### Maximum instantaneous d-shell moment, quasiparticle mass enhancement and Sommerfeld coefficient of crystals of space group P6_3/mmc

Calculated with PBEsol+DMFT in w2dynamics: maximum instantaneous d-shell moment, quasiparticle mass enhancement and Sommerfeld coefficient for 10 crystals of space group P6_3/mmc. All structures had been relaxed with r2SCAN before these calculations. The DMFT results are for the paramagnetic state at 600 K. Mean atomic mass is taken from the formula alone.

```
crystal,max. instantaneous moment of a d shell (μB),mass enhancement,mean atomic mass (u),Sommerfeld coefficient γ (mJ/(K²·mol of atoms))
Cr3Sn,1.97,1.4,68.67,4.123
V2SnC,1.82,1.3,58.15,2.169
V2GaC,1.79,1.2,45.90,1.659
V2GeC,1.79,1.2,46.63,2.032
TiAl3,1.68,1.1,32.20,1.928
MoN,1.67,1.1,54.98,0.963
Ti3AlN2,1.54,1.2,33.10,1.730
Ti3AlC2,1.53,1.1,32.43,0.764
Al3Co,1.31,1.1,34.97,0.473
TaNi3,1.04,1.2,89.26,1.685
```

Crystals with a larger maximum instantaneous d-shell moment mostly have a larger Sommerfeld coefficient, with some exceptions. Compare V2GaC and Ti3AlN2. V2GaC has a larger maximum instantaneous d-shell moment (1.79 μB vs 1.54 μB), but its Sommerfeld coefficient is smaller: 1.659 mJ/(K²·mol of atoms) vs 1.730 mJ/(K²·mol of atoms). Likewise, MoN has a larger maximum instantaneous d-shell moment than TaNi3 (1.67 μB vs. 1.04 μB) but a smaller Sommerfeld coefficient (0.963 mJ/(K²·mol of atoms) vs. 1.685 mJ/(K²·mol of atoms)). Crystals that contain vanadium (3 of them) average 1.80 μB in maximum instantaneous d-shell moment. The others average 1.53 μB.